Using GPAW 26.7.0 at the LDA level, I obtained the effective electron mass and band gap of 9 crystals of four elements, as listed below.

| crystal | structure | electron mass (mₑ) | band gap (eV) |
|---|---|---|---|
| AlB3As2N2 | Pmm2 | 0.434 | 0.32 |
| Zn5CdHg2Te8 | Pm | 0.049 | 0.46 |
| ScNbCo2Sb2 | R3m | 1.769 | 0.96 |
| BaSn2PbO6 | P4/mmm | 0.238 | 1.33 |
| BaCaSn2O6 | P4/mmm | 0.220 | 1.52 |
| Sc2GaInO6 | P-3m1 | 0.300 | 2.33 |
| Sr3MgPtO6 | R-3c | 2.773 | 2.74 |
| Zn2SiGeN4 | P2_1 | 0.285 | 2.92 |
| K4IBrCl2 | P2/c | 0.368 | 3.94 |

In this table I find no clear relation between the band gap and the effective electron mass. I find the largest effective electron mass for Sr3MgPtO6 (2.773 mₑ) and the smallest for Zn5CdHg2Te8 (0.049 mₑ).